### Films with (010) faces: calculated maximum atomic spin moment and work function

Calculated values of the maximum atomic spin moment and work function are reported for 9 films with (010) faces. VASP was used throughout, with PBE as the method.

| crystal | crystal structure | film | max. spin moment of an atom (μB) | work function (eV) |
|---|---|---|---|---|
| Mn2Fe3Co5(010) | – | 10 Å, Mn at the surface | 3.3 | 4.7 |
| MnFe6Co(010) | – | 8 Å, Mn at the surface | 3.3 | 4.7 |
| MnReW2(010) | – | 9 Å, Mn at the surface | 3.0 | 4.7 |
| FeCo(010) | Amm2 | 6.0 Å | 2.8 | 4.8 |
| Ti2CrN3(010) | Immm | 4.2 Å | 2.5 | 3.3 |
| FeNiB2(010) | Amm2 | 8.7 Å | 2.0 | 4.6 |
| LaCeAl2Si2(010) | Imm2 | 4.3 Å | 0.9 | 3.1 |
| Ni2AgAu(010) | C2/m | 6.9 Å | 0.6 | 4.6 |
| HfTi2NbSi4(010) | – | 10 Å, Nb at the surface | 0.1 | 4.1 |

A larger work function is generally accompanied by a larger maximum atomic spin moment, although the trend is not strict. An exception is found for Ni2AgAu(010) and Ti2CrN3(010). The work function of Ni2AgAu(010) is larger (4.6 eV against 3.3 eV), yet its maximum atomic spin moment is smaller (0.6 μB against 2.5 μB). A mean work function of 4.7 eV is obtained for the 4 crystals that contain iron, and one of 4.0 eV for the remaining crystals. The smallest work function is obtained for LaCeAl2Si2(010), with 3.1 eV, and the largest for FeCo(010), with 4.8 eV.